### Calculated values of net spin moments per atom for crystals of two elements

Using FLEUR, PBE calculations were carried out for 10 crystals of two elements. The table holds their calculated net spin moments per atom. The crystal structures had been relaxed with PBEsol before these calculations. No calculation was needed for the mean atomic mass, which followed from the formula.

```
crystal   structure  mean atomic mass (u)  net moment per atom (μB)
NiF2         rutile                  32.2                     0.000
Fe3O4         Fd-3m                  33.1                     0.571
Dy2O3         P-3m1                  74.6                     2.000
MnRh      CsCl type                  78.9                     2.019
LiGd      CsCl type                  82.1                     3.888
FePt3        P4/mmm                 160.3                     0.000
Fe3Cu    Cu3Au type                  57.8                     1.498
Mn3Ga    Cu3Au type                  58.6                     1.108
CrP        P6_3/mmc                  41.5                     0.587
Ag4Ru          I4/m                 106.5                     0.000
```

In this set, the net spin moment per atom did not follow the mean atomic mass in any clear way.